Comparing bulk modulus and shear modulus across crystals that contain germanium

For 15 crystals that contain germanium, we compute the bulk modulus and shear modulus with GFN1-xTB, using tblite, and collect the results in the table below.

| crystal | structure | bulk modulus (GPa) | shear modulus (GPa) |
|---|---|---|---|
| HfSi4GeN8 | P1 | 173.51 | 54 |
| Si2Ge3Sn5 | Cm | 67.49 | 24 |
| Si6GePb | P3m1 | 64.68 | 26 |
| Si6GeSn5 | Cm | 71.48 | 25 |
| Si5Ge6Sn | Pm | 73.96 | 35 |
| Si3Ge2SnC2 | Cm | 112.22 | 56 |
| Ge4Sn3Pb | Amm2 | 63.32 | 19 |
| Ge9Pb | Imm2 | 64.69 | 29 |
| Si2Ge3Sn3 | Cm | 66.16 | 25 |
| Si10GeSn | Cm | 81.72 | 42 |
| Si2GeSn | Pmm2 | 76.82 | 29 |
| Si3Ge3Sn2 | P3m1 | 65.56 | 18 |
| Si5GeN8 | R-3m | 232.06 | 174 |
| Si3Ge2Sn3 | R3m | 63.41 | 23 |
| Ge7C5 | R3 | 121.47 | 73 |

The highest bulk modulus we find is that of Si5GeN8, 232.06 GPa, and the lowest bulk modulus is that of Ge4Sn3Pb, 63.32 GPa. The shear modulus and the bulk modulus mostly rise together: a higher shear modulus usually comes with a higher bulk modulus. Compared with Si2Ge3Sn5, Si6GePb goes against the trend. It has a higher shear modulus, 26 GPa instead of 24 GPa, and still its bulk modulus of 64.68 GPa is lower than the 67.49 GPa of Si2Ge3Sn5. Likewise, Ge9Pb does not follow the tendency when we compare it with Si6GeSn5. Its shear modulus is higher, 29 GPa against 25 GPa, but its bulk modulus is lower, 64.69 GPa against 71.48 GPa. Taking the 10 crystals that contain tin as one group, we obtain a mean bulk modulus of 74.21 GPa. The other crystals give 131.28 GPa.